## Table of density of states near the Fermi level, change in volume per atom and distance to the site's neighbours for point defects in crystals that contain carbon

The table lists density of states near the Fermi level, change in volume per atom and distance to the site's neighbours for 12 point defects in crystals that contain carbon. All values were calculated at the HSE06 level with the unnamed plane-wave code.

```
crystal    crystal structure                      defect  DOS within 0.4 eV of the Fermi level (states/eV per atom)  change in volume (%)  mean distance to neighbours (Å)
Si2Ge9C                 P3m1  Sn-doped, cell of 36 atoms                                                      0.059                   1.8                            2.567
Si6GeC                   R3m   P-doped, cell of 32 atoms                                                      0.092                  -0.3                            2.072
Si4GeC2                  R3m  Sn-doped, cell of 42 atoms                                                      0.152                   1.1                            2.447
YC2                   I4/mmm  Ge-doped, cell of 24 atoms                                                      0.227                   3.3                            1.805
TaC                rock salt  Ag-doped, cell of 54 atoms                                                      0.230                   0.7                            2.345
Ti5Al2C3                R-3m  Si-doped, cell of 40 atoms                                                      0.243                  -0.9                            2.935
Ta4AlC3             P6_3/mmc                    4.17% Ti                                                      0.251                  -0.5                            2.194
Ti2GaC              P6_3/mmc   N-doped, cell of 32 atoms                                                      0.256                  -0.7                            2.079
Ti2AlC              P6_3/mmc                      25% Sn                                                      0.272                   1.8                            3.006
TaNb2SiC4               P3m1   B-doped, cell of 32 atoms                                                      0.302                   0.7                            2.126
GaMo2C              P6_3/mmc   V-doped, cell of 32 atoms                                                      0.440                  -0.7                            2.001
W2C                    P-31m  Mo-doped, cell of 27 atoms                                                      0.446                  -0.1                            2.102
```

In these crystals, distance to the site's neighbours and density of states near the Fermi level do not appear to be related in any clear way. Of all entries, Ti2AlC with 25% Sn has the largest distance to the site's neighbours, 3.006 Å. Ge-doped YC2 has the smallest one, 1.805 Å.